Computed minimum optical phonon frequency, mean nearest-neighbour distance and maximum zone-centre phonon frequency without LO shift for crystals of three elements

The table lists the minimum optical phonon frequency, mean nearest-neighbour distance and maximum zone-centre phonon frequency without LO shift of 9 crystals of three elements, calculated with PET-OMAD-S in UPET 0.3.1.

```
crystal,structure,min. optical phonon at Γ (cm⁻¹),mean nearest-neighbour distance (Å),"max. phonon at Γ, no LO shift (cm⁻¹)"
CrWO6,P4mm,-149.9,1.721,1033.28
SrAl2C2,P-3m1,142.3,2.232,542.90
LiPt2S3,R-3m,74.7,2.413,348.75
Si2GeSn,Pmm2,69.7,2.445,448.08
Cd5SeS4,Cm,38.3,2.533,288.60
HfWSi,Ima2,87.5,2.599,401.57
Cu3Au3Bi2,Amm2,27.7,2.691,196.14
TaNbBi2,Imm2,82.2,2.844,215.25
Na2Ca3Te4,P-43m,37.6,3.045,225.57
```

The largest mean nearest-neighbour distance belongs to Na2Ca3Te4 (3.045 Å), the smallest to CrWO6 (1.721 Å). Crystals with a higher maximum zone-centre phonon frequency without LO shift tend to have a smaller mean nearest-neighbour distance. Na2Ca3Te4 departs from this trend: its maximum zone-centre phonon frequency without LO shift of 225.57 cm⁻¹ exceeds the 196.14 cm⁻¹ of Cu3Au3Bi2, yet its mean nearest-neighbour distance of 3.045 Å is larger than the 2.691 Å of Cu3Au3Bi2. Negative entries in the phonon table denote imaginary frequencies, which indicate that the structure is not stable in this form.